**Calculated substitution energy, change in volume per atom, density of states near the Fermi level and distance to the site's neighbours of point defects in crystals that contain ruthenium**

This table holds substitution energy, change in volume per atom, density of states near the Fermi level and distance to the site's neighbours of 10 point defects in crystals that contain ruthenium, all worked out by calculation in VASP with PBEsol.

```
crystal,crystal structure,defect,substitution energy (eV),change in volume (%),DOS within 0.4 eV of the Fermi level (states/eV per atom),mean distance to neighbours (Å)
TaNb2Ru2W,P4mm,"Hf-doped, cell of 24 atoms",-0.43,0.5,0.81,2.780
TaRu,R-3m,"Sc-doped, cell of 32 atoms",-0.33,1.0,1.01,2.868
NbRu2Mo,P4/mmm,"Mn-doped, cell of 32 atoms",-0.21,-1.4,1.00,2.675
Ru4AsP,P4mm,"Ge-doped, cell of 24 atoms",-0.02,-0.1,1.01,2.579
RuBiO3,R3c,"Cd-doped, cell of 30 atoms",0.12,-0.7,0.62,2.499
TiTaRu2,P4/mmm,"Zr-doped, cell of 32 atoms",0.51,1.3,0.96,2.705
Ru2SiGe,P4/mmm,"Cu-doped, cell of 32 atoms",0.54,-0.6,0.27,2.614
Ru,fcc,"Au-doped, cell of 27 atoms",0.54,0.9,0.99,2.726
Ti2Al2RhRu3,P4/mmm,"Au-doped, cell of 32 atoms",1.05,1.0,0.47,2.861
RuSi,CsCl type,"In-doped, cell of 32 atoms",2.16,1.8,0.16,2.627
```

At the top of the range in substitution energy stands In-doped RuSi, with 2.16 eV. At the bottom stands Hf-doped TaNb2Ru2W, with -0.43 eV. Crystals with a higher density of states near the Fermi level mostly have a lower substitution energy. Not every pair follows the tendency. Ge-doped Ru4AsP has a higher density of states near the Fermi level than Hf-doped TaNb2Ru2W (1.01 states/eV per atom and 0.81 states/eV per atom), but its substitution energy is higher (-0.02 eV and -0.43 eV). The same holds for Au-doped Ru compared with Cd-doped RuBiO3. The density of states near the Fermi level of Au-doped Ru, 0.99 states/eV per atom, is higher than the 0.62 states/eV per atom of Cd-doped RuBiO3, yet its substitution energy, 0.54 eV, is higher than 0.12 eV.

Only neutral defects are considered. Atoms added or removed are exchanged with the pure elements.